A table of densities of states near the Fermi level for crystals of three elements

We begin with a table of 8 crystals of three elements and their densities of states near the Fermi level. The values come from calculations with PBEsol, carried out in GPAW with local orbitals. Before these calculations, the structures had been relaxed with another method, PBE. The mean atomic mass in the table is not a result of the calculations. It follows directly from the formula.

<table>
<tr><th>crystal</th><th>DOS within 0.2 eV of the Fermi level (states/eV per atom)</th><th>mean atomic mass (u)</th></tr>
<tr><td>LiAu2As2 (I4/mmm)</td><td>0.23</td><td>110</td></tr>
<tr><td>Ti2AlGa (P4/mmm)</td><td>0.81</td><td>48</td></tr>
<tr><td>Au2PbP2 (Cmcm)</td><td>0.31</td><td>133</td></tr>
<tr><td>CoAuSi2 (Pmn2_1)</td><td>0.36</td><td>78</td></tr>
<tr><td>LiAu2Sb2 (I4/mmm)</td><td>0.28</td><td>129</td></tr>
<tr><td>Mn6PdIr (P-6m2)</td><td>0.77</td><td>79</td></tr>
<tr><td>WMoC2 (P-3m1)</td><td>0.35</td><td>76</td></tr>
<tr><td>ZrTiGe2 (Amm2)</td><td>0.46</td><td>71</td></tr>
</table>

The density of states near the Fermi level of Ti2AlGa, 0.81 states/eV per atom, is the highest in the table, while that of LiAu2As2, 0.23 states/eV per atom, is the lowest. If we compare the density of states near the Fermi level with the mean atomic mass, we see a general tendency for a higher density of states near the Fermi level to come with a lower mean atomic mass. An exception is Au2PbP2. Its density of states near the Fermi level (0.31 states/eV per atom) is higher than that of LiAu2As2 (0.23 states/eV per atom), while its mean atomic mass (133 u) is higher than that of LiAu2As2 (110 u). Mn6PdIr and WMoC2 also go against the tendency. Mn6PdIr has the higher density of states near the Fermi level of the two, 0.77 states/eV per atom compared with 0.35 states/eV per atom, but its mean atomic mass of 79 u is higher than the 76 u of WMoC2.